The table lists the formation energy and density of 10 crystals of space group Amm2, calculated with SevenNet-0 in SevenNet. The mean atomic mass is included for reference. It is derived from the formula rather than from the calculations.

| crystal | mean atomic mass (u) | formation energy (eV/atom) | density (g/cm³) |
|---|---|---|---|
| Si15C | 27.1 | 0.10 | 2.37 |
| Al3B5C | 16.3 | 0.01 | 2.97 |
| LiLaTi2O6 | 33.8 | -3.07 | 4.66 |
| NaLaTi2O6 | 35.4 | -3.08 | 4.89 |
| Y2Zr3Al3 | 66.6 | -0.19 | 4.90 |
| KLaTi2O6 | 37.0 | -3.09 | 4.98 |
| Ba3SrZr2O8 | 57.9 | -3.08 | 5.60 |
| TiTaSi4 | 56.9 | -0.51 | 6.37 |
| ZrHf6TiO16 | 61.1 | -3.44 | 9.04 |
| ZrHf3O8 | 62.9 | -3.48 | 9.17 |

A higher formation energy is, for most entries, accompanied by a lower density. One exception concerns TiTaSi4 and NaLaTi2O6. The formation energy is higher for TiTaSi4 (-0.51 eV/atom) than for NaLaTi2O6 (-3.08 eV/atom), whereas the density is higher for TiTaSi4 (6.37 g/cm³) than for NaLaTi2O6 (4.89 g/cm³). For LiLaTi2O6 -3.07 eV/atom, NaLaTi2O6 -3.08 eV/atom, KLaTi2O6 -3.09 eV/atom, where only one element changes down a group, each step brings a drop in the formation energy. The highest formation energy in the table belongs to Si15C (0.10 eV/atom), the lowest formation energy to ZrHf3O8 (-3.48 eV/atom). The 6 crystals that contain oxygen have a mean formation energy of -3.21 eV/atom, compared with -0.15 eV/atom for the others.